# Debye temperature, elastic constant C11, maximum zone-centre phonon frequency without LO shift and elastic constant C44 of crystals of three elements

The table below has 12 crystals of three elements in it. The columns are Debye temperature, elastic constant C11, maximum zone-centre phonon frequency without LO shift and elastic constant C44. None of it is measured. It all comes from PET-OMat-S runs in UPET.

| crystal | elastic Debye temperature (K) | C11 (GPa) | max. phonon at Γ, no LO shift (cm⁻¹) | C44 (GPa) |
|---|---|---|---|---|
| Y2CoAg (P4/mmm) | 261.3 | 123 | 173.8 | 32.93 |
| YAlPt (P-62m) | 246.7 | 141 | 287.3 | 52.02 |
| TiAlCu (I4mm) | 460.5 | 168 | 296.2 | 99.92 |
| FeNi3Pt4 (P-4m2) | 320.7 | 270 | 223.4 | 101.56 |
| InB2N3 (P3m1) | 673.4 | 283 | 1228.1 | 103.58 |
| Ta2SiN (P4/mmm) | 350.8 | 337 | 491.2 | 41.60 |
| YSc4N5 (I4/m) | 789.3 | 367 | 552.8 | 148.75 |
| ZrNbN2 (P-3m1) | 592.6 | 383 | 445.2 | 118.30 |
| HfAlC2 (P4/mmm) | 558.6 | 399 | 688.2 | 106.23 |
| Hf3InN4 (Pm-3m) | 445.8 | 434 | 473.2 | 92.56 |
| TiTa3B4 (Pm-3m) | 490.4 | 496 | 620.1 | 90.99 |
| WMoN2 (I4mm) | 466.8 | 527 | 552.2 | 60.50 |

For the Debye temperature, the two ends are YSc4N5 at 789.3 K and YAlPt at 246.7 K. Now compare the Debye temperature with the elastic constant C44. A higher Debye temperature mostly comes with a higher elastic constant C44. But look at WMoN2 and FeNi3Pt4. WMoN2 has the higher Debye temperature, 466.8 K against 320.7 K. Yet its elastic constant C44 is lower: 60.50 GPa against 101.56 GPa. Same thing with TiTa3B4 and TiAlCu. Look at Debye temperature first. TiTa3B4 is at 490.4 K and TiAlCu is at 460.5 K, so TiTa3B4 has the higher Debye temperature. Now elastic constant C44. TiTa3B4 is at 90.99 GPa and TiAlCu is at 99.92 GPa. So the elastic constant C44 of TiTa3B4 is lower. Mean Debye temperature: 553.1 K for the 6 crystals that contain nitrogen, 389.7 K for the others.